So far, 14 crystals of three elements have been calculated with PET-MAD-S 1.6 in UPET, and their elastic constant C33 and Young's modulus are listed in the table. The mean atomic mass is not a calculated result but follows from the formula.

<table>
<tr><th>crystal</th><th>structure</th><th>C33 (GPa)</th><th>Young's modulus (GPa)</th><th>mean atomic mass (u)</th></tr>
<tr><td>Mg3Hg2Te5</td><td>I-4m2</td><td>45.68</td><td>30.8</td><td>111</td></tr>
<tr><td>HfNbN2</td><td>P6_3/mmc</td><td>430.37</td><td>332.4</td><td>75</td></tr>
<tr><td>Hf2TiC3</td><td>I4/mmm</td><td>483.81</td><td>417.8</td><td>73</td></tr>
<tr><td>PdPtTe2</td><td>R3m</td><td>48.10</td><td>52.2</td><td>139</td></tr>
<tr><td>Zn2TeSe</td><td>P3m1</td><td>106.67</td><td>66.5</td><td>84</td></tr>
<tr><td>LuGaO3</td><td>R3</td><td>219.05</td><td>171.5</td><td>59</td></tr>
<tr><td>CdPbP2</td><td>R3m</td><td>92.64</td><td>56.5</td><td>95</td></tr>
<tr><td>Ta3Al3C5</td><td>P6_3/mmc</td><td>288.16</td><td>344.8</td><td>62</td></tr>
<tr><td>Zn3TeSe2</td><td>P3m1</td><td>111.62</td><td>70.4</td><td>80</td></tr>
<tr><td>In3Sb2P</td><td>P3m1</td><td>91.17</td><td>57.6</td><td>103</td></tr>
<tr><td>SrTa3C6</td><td>R3m</td><td>214.34</td><td>106.0</td><td>70</td></tr>
<tr><td>KInBr2</td><td>P-3m1</td><td>30.57</td><td>19.4</td><td>78</td></tr>
<tr><td>Ga3In2P5</td><td>R3m</td><td>152.33</td><td>102.9</td><td>59</td></tr>
<tr><td>TiAl2Cu</td><td>P3m1</td><td>209.57</td><td>96.5</td><td>41</td></tr>
</table>

- Where the Young's modulus is higher, the elastic constant C33 is usually higher too.
- The trend does not hold for Ta3Al3C5 and HfNbN2. Although Ta3Al3C5 has the higher Young's modulus (344.8 GPa against 332.4 GPa), its elastic constant C33 is lower: 288.16 GPa against 430.37 GPa.
- Averaged over the 3 crystals that contain carbon, the Young's modulus is 289.5 GPa, compared with 96.1 GPa for all others.
- At 417.8 GPa, the Young's modulus of Hf2TiC3 is the highest in the set, while KInBr2 comes lowest with 19.4 GPa.